Point defects in crystals that contain niobium: calculated defect formation energy and outward shift of the neighbours

For 7 point defects in crystals that contain niobium, the defect formation energy and outward shift of the neighbours were calculated in UPET at the PET-MAD-S 1.6 level and are listed below.

\begin{tabular}{lrrrr}
\hline
crystal & crystal structure & defect & defect formation energy (eV) & mean outward shift of neighbours (Å) \\
\hline
ZrNbF6 & Fm-3m & Zr-on-Nb antisite, cell of 32 atoms & -3.31 & -0.025 \\
TiNbC2 & P4/mmm & Ti-on-Nb antisite, cell of 32 atoms & -0.73 & -0.024 \\
TaNbC2 & P4/mmm & Ta vacancy, cell of 31 atoms & 4.00 & 0.000 \\
ScNbB2 & Pmn2\_1 & Nb vacancy, cell of 31 atoms & 4.65 & 0.011 \\
NbAl10Mo & P312 & Nb-on-Al antisite (site 1 of 5), cell of 36 atoms & 0.13 & 0.014 \\
Ti4NbN5 & C2/m & Ti vacancy (site 1 of 2), cell of 29 atoms & 2.85 & 0.066 \\
ScNbC2 & R-3m & Nb vacancy, −0.5\% biaxial strain in the (0001) plane, cell of 27 atoms & 9.22 & 0.137 \\
\hline
\end{tabular}

By and large, defect formation energy increases along with outward shift of the neighbours across these crystals. One exception: the Nb-on-Al antisite in NbAl10Mo has the larger outward shift of the neighbours (0.014 Å against 0.000 Å for the Ta vacancy in TaNbC2), yet its defect formation energy (0.13 eV) is lower than that of the Ta vacancy in TaNbC2 (4.00 eV). The largest outward shift of the neighbours in the table belongs to the Nb vacancy in ScNbC2 (0.137 Å), the smallest to the Zr-on-Nb antisite in ZrNbF6 (-0.025 Å). Each defect is neutral, and its energy is given for atoms exchanged with the pure elements.